Each of the 10 sheets that contain sulfur in the table has its layer spacing, mean nearest-neighbour distance, work function and density of states near the Fermi level from a calculation with r2SCAN+D3(BJ), run in VASP.

| crystal | form | layer spacing (Å) | mean nearest-neighbour distance (Å) | work function (eV) | DOS within 0.2 eV of the Fermi level (states/eV per atom) |
|---|---|---|---|---|---|
| VS2 | 2 layers | 5.807 | 2.336 | 5.619 | 0.7 |
| ReWMoS6 | 2 layers | 6.136 | 2.383 | 4.328 | 0.4 |
| ReWS4 | 2 layers | 6.164 | 2.386 | 4.360 | 0.5 |
| ReW2S6 | 2 layers | 6.141 | 2.391 | 4.031 | 0.5 |
| TaMoS4 | 2 layers | 6.105 | 2.422 | 6.120 | 0.4 |
| TaS2 | parallel, S over a deeper S | 5.932 | 2.466 | 5.129 | 0.5 |
| NbSnS4 | 2 layers | 5.782 | 2.473 | 5.747 | 0.4 |
| TaSnS4 | 2 layers | 5.807 | 2.482 | 5.540 | 0.4 |
| HfTaTe2S2 | 2 layers | 6.525 | 2.592 | 4.666 | 0.5 |
| SnTeS | 4 layers | 6.167 | 2.728 | 5.034 | 0.2 |

There is a tendency for the work function to be smaller in crystals whose layer spacing is larger. The tendency does not hold for HfTaTe2S2 and ReW2S6. The layer spacing of HfTaTe2S2 is larger (6.525 Å against 6.141 Å), but its work function is larger (4.666 eV against 4.031 eV). The 3 crystals that contain rhenium have a mean work function of 4.240 eV, the others one of 5.408 eV. Nearly the same layer spacing does not mean the same work function, as ReW2S6 (6.141 Å, 4.031 eV) and SnTeS (6.167 Å, 5.034 eV) show.